Mean nearest-neighbour distance and density of states near the Fermi level of crystals that contain molybdenum: calculated values

Listed below are 9 crystals that contain molybdenum together with their mean nearest-neighbour distance and density of states near the Fermi level. These quantities were computed with r2SCAN, and the calculations were run in VASP 6.6.1. The mean atomic mass given in the table is not a result of the calculations. It follows directly from the chemical formula.

| crystal | mean atomic mass (u) | mean nearest-neighbour distance (Å) | DOS within 0.2 eV of the Fermi level (states/eV per atom) |
|---|---|---|---|
| IrMo (WC type) | 144.1 | 2.7437 | 0.7 |
| HfNbRu2Mo4 (P4/mmm) | 107.2 | 2.7344 | 1.0 |
| Ti2RuMo2 (I4/mmm) | 77.7 | 2.6632 | 0.5 |
| TiMoSi (half-Heusler) | 57.3 | 2.5798 | 0.8 |
| ZrTaMo2Si4 (Pmm2) | 72.1 | 2.5413 | 0.5 |
| HfTaMoC3 (P3m1) | 81.9 | 2.2257 | 0.4 |
| TaNbWMoN4 (Pmm2) | 76.2 | 2.1935 | 0.4 |
| Ti2Mo2CN3 (Imm2) | 42.7 | 2.1308 | 0.3 |
| TiMoSiC3 (P3m1) | 34.7 | 1.9514 | 0.4 |

As a rule, though with some deviations, the crystals whose density of states near the Fermi level is higher are also those whose mean nearest-neighbour distance is larger. A counterexample is provided by HfNbRu2Mo4 and IrMo. With a density of states near the Fermi level of 1.0 states/eV per atom, HfNbRu2Mo4 exceeds the 0.7 states/eV per atom of IrMo in this respect, yet its mean nearest-neighbour distance is smaller: 2.7344 Å, as opposed to 2.7437 Å for IrMo. The largest mean nearest-neighbour distance in the table belongs to IrMo, with 2.7437 Å. The smallest mean nearest-neighbour distance is that of TiMoSiC3, with 1.9514 Å.